## Data set of films with (001) faces: minimum direct gap, electron affinity and ionisation energy

The table below gives minimum direct gap, electron affinity and ionisation energy for 9 films with (001) faces, calculated with r2SCAN+D3(BJ) using VASP 6.6.1. The structures used here are not relaxed with the same method. They were relaxed earlier with PBEsol.

```
crystal         crystal structure                     film  minimum direct gap (eV)  electron affinity (eV)  ionisation energy (eV)
CaMgSi(001)                  Pnma                   16.5 Å                     0.44                   2.384                   2.621
Ba2SnO4(001)               I4/mmm                   19.9 Å                     3.13                   0.832                   3.914
ZnBi(001)                    Pbca                    8.3 Å                     0.33                   3.960                   4.208
Mg2ZnCdO4(001)                  –  12 Å, Cd at the surface                     0.92                   3.653                   4.412
SiGeSn(001)                  C2/m         16.0 Å, H-capped                     0.90                   3.897                   4.700
BaSeS3(001)                P2_1/m                    6.8 Å                     1.64                   3.583                   5.189
MgZnO2(001)                     –  12 Å, Zn at the surface                     1.75                   4.284                   5.989
RbCl(001)               rock salt                   16.3 Å                     5.55                   0.791                   6.343
SiO2(001)                P4_12_12                    5.2 Å                     3.87                   4.402                   8.254
```

Across the table, a larger minimum direct gap tends to go with a higher ionisation energy. Ba2SnO4(001) and SiGeSn(001) go against this tendency. Ba2SnO4(001) has the larger minimum direct gap of the two (3.13 eV against 0.90 eV), yet its ionisation energy (3.914 eV) is lower than that of SiGeSn(001) (4.700 eV).